**A table of net spin moment per atom and mean nearest-neighbour distance for crystals of four elements**

Here we collect the net spin moment per atom and mean nearest-neighbour distance of 13 crystals of four elements. Every value was calculated with TPSS, using VASP.

```
crystal             net moment per atom (μB)  mean nearest-neighbour distance (Å)
CoCu2SnSe4 (C2)                         0.00                               2.4332
HfMoN2F2 (P-4m2)                        0.33                               2.1767
MnCoNiPt (Pmmm)                         1.35                               2.5758
TiNbCrN3 (Imm2)                         0.35                               2.0916
TiTaCN (P-6m2)                          0.06                               2.2028
FeCoNi4Pt2 (Pmmm)                       1.06                               2.5693
Ba2AlOsO6 (Fm-3m)                       0.30                               2.1338
YMn6Ge4Sn2 (P-6m2)                      0.92                               2.6276
Ba2NbFeO6 (P4/mmm)                      0.41                               2.1643
VSi2BiO8 (I-4m2)                        0.08                               1.7303
MnNiPdPt (Pmmm)                         1.23                               2.6534
CoNi4PdPt2 (Pmmm)                       0.72                               2.5400
TiNbVN3 (Imm2)                          0.16                               2.1023
```

If you sort the crystals by net spin moment per atom, the mean nearest-neighbour distance generally climbs along with it, if not at every single step. Not all crystals follow this pattern. The net spin moment per atom is larger for TiNbCrN3 (0.35 μB) than for CoCu2SnSe4 (0.00 μB), whereas the mean nearest-neighbour distance of TiNbCrN3 (2.0916 Å) is smaller than that of CoCu2SnSe4 (2.4332 Å). The net spin moment per atom ranges from 0.00 μB for CoCu2SnSe4 up to 1.35 μB for MnCoNiPt. If we split the table, the 3 crystals that contain manganese come to a mean net spin moment per atom of 1.17 μB, against 0.35 μB for all others.